Crystals that contain silicon: volume per atom, shear modulus, bulk modulus and maximum zone-centre phonon frequency without LO shift

The table lists volume per atom, shear modulus, bulk modulus and maximum zone-centre phonon frequency without LO shift for 10 crystals that contain silicon, calculated with PET-OMAD-S in UPET 0.3.1. Some of these crystals exist only on paper. Calculations like these do not tell whether all of them can be made.

| crystal | volume per atom (Å³) | shear modulus (GPa) | bulk modulus (GPa) | max. phonon at Γ, no LO shift (cm⁻¹) |
|---|---|---|---|---|
| FeSi (P2_13) | 10.66 | 128.1 | 213 | 467 |
| Ni4Si3Ge (R3) | 11.55 | 35.3 | 169 | 369 |
| Mg4Si2GeSnN8 (P1) | 11.70 | 83.9 | 153 | 836 |
| Si2GeSn3N8 (C2) | 12.43 | 67.0 | 146 | 903 |
| TaSi3Ge2C2 (Cm) | 14.17 | 78.6 | 142 | 941 |
| ZrTiSi2Ge2 (C2) | 15.87 | 83.3 | 120 | 366 |
| Si2Ge2C (Cm) | 16.54 | 66.2 | 108 | 657 |
| HfNbSiGe (Pmm2) | 16.96 | 38.0 | 135 | 392 |
| Si3Ge7C2 (Cm) | 17.92 | 51.8 | 92 | 623 |
| SiSn (P6_3/mmc) | 26.83 | 28.5 | 57 | 434 |

Where the bulk modulus is higher, the volume per atom is usually smaller. An exception: HfNbSiGe has a higher bulk modulus than ZrTiSi2Ge2 (135 GPa against 120 GPa), while its volume per atom is larger (16.96 Å³ against 15.87 Å³). Of all crystals here, FeSi has the highest bulk modulus and SiSn the lowest.